Calculations with MACE-MPA-0 in MACE gave the maximum zone-centre phonon frequency without LO shift, elastic constant C33, mean nearest-neighbour distance and elastic constant C12 of the 11 crystals that contain zinc listed here.

\begin{tabular}{lrrrr}
\hline
crystal & max. phonon at Γ, no LO shift (cm⁻¹) & C33 (GPa) & mean nearest-neighbour distance (Å) & C12 (GPa) \\
\hline
Zn2AlPN4 (I-4) & 820.71 & 189 & 1.80 & 121 \\
ZnSiBi2O6 (R3) & 680.73 & 135 & 1.96 & 113 \\
ZnCuO2 (P-4m2) & 459.51 & 153 & 1.99 & 67 \\
Zn2CdHgS4 (P3m1) & 308.34 & 111 & 2.43 & 43 \\
ZnAlGaSe4 (I-4) & 336.60 & 63 & 2.44 & 29 \\
Cs2Zn3TeN2 (P6/mmm) & 636.45 & 43 & 2.47 & 50 \\
Mn3Zn4Re (P4/mmm) & 246.04 & 176 & 2.61 & 145 \\
Mg2Zn3CdTe6 (P3m1) & 263.91 & 75 & 2.74 & 32 \\
ZnInPt6 (P4/mmm) & 173.77 & 235 & 2.79 & 127 \\
ZnSnSe2 (R-3m) & 141.62 & 91 & 2.80 & 49 \\
CaLa2HfZn4 (R-3m) & 152.53 & 92 & 3.02 & 41 \\
\hline
\end{tabular}

Mn3Zn4Re had the highest elastic constant C12 in the table (145 GPa), and ZnAlGaSe4 had the lowest elastic constant C12 (29 GPa). A higher elastic constant C33 generally went together with a higher elastic constant C12. CaLa2HfZn4 was an exception when compared with Cs2Zn3TeN2. Its elastic constant C33 was higher, 92 GPa against 43 GPa, and yet its elastic constant C12 was lower, 41 GPa against 50 GPa.